## Mean nearest-neighbour distance, density, formation energy and net spin moment per atom computed for crystals that contain zinc

For this table I ran VASP 6.6.1 with PBE on 13 crystals that contain zinc and took their mean nearest-neighbour distance, density, formation energy and net spin moment per atom from the output.

```
crystal              mean nearest-neighbour distance (Å)  density (g/cm³)  formation energy (eV/atom)  net moment per atom (μB)
MnZn3 (P4/mmm)                                      2.68            7.476                       -0.03                       0.0
Zn2CrTe3 (Imm2)                                     2.68            5.239                       -0.23                       0.7
Mn2ZnCdS4 (Pm)                                      2.41            3.824                       -0.61                       1.2
MnZnCl4 (Cmmm)                                      2.46            3.209                       -1.07                       0.8
ZnCoO2 (P3m1)                                       1.99            5.333                       -1.03                       0.8
Sr3ZnFe2O6 (P4/mmm)                                 2.15            5.333                       -1.93                       0.5
Mn4ZnCdS8 (F-43m)                                   2.35            4.413                       -0.55                       0.6
NdTaZnPbO6 (F-43m)                                  2.16            8.779                       -2.22                       0.3
ZnCuO2 (Pmc2_1)                                     1.99            5.491                       -0.87                       0.2
Zn3CuO4 (Amm2)                                      1.99            5.473                       -1.15                       0.1
MnZnCd2Se4 (Cm)                                     2.55            5.058                       -0.58                       0.6
Zn2Co6BN (P4/mmm)                                   2.01            7.972                       -0.06                       0.3
Zn4CoO5 (Immm)                                      2.15            6.585                       -1.13                       0.3
```

The net spin moment per atom ranges from 0.0 μB for MnZn3 up to 1.2 μB for Mn2ZnCdS4. There is a loose tendency for crystals with a higher density to have a smaller net spin moment per atom.

An exception I noticed is ZnCoO2: its density of 5.333 g/cm³ is above the 4.413 g/cm³ of Mn4ZnCdS8, but its net spin moment per atom, 0.8 μB, is larger than the 0.6 μB I get for Mn4ZnCdS8. A further case is NdTaZnPbO6 compared with Zn3CuO4. With 8.779 g/cm³ against 5.473 g/cm³, NdTaZnPbO6 has a higher density, though its net spin moment per atom is larger, at 0.3 μB for NdTaZnPbO6 and 0.1 μB for Zn3CuO4.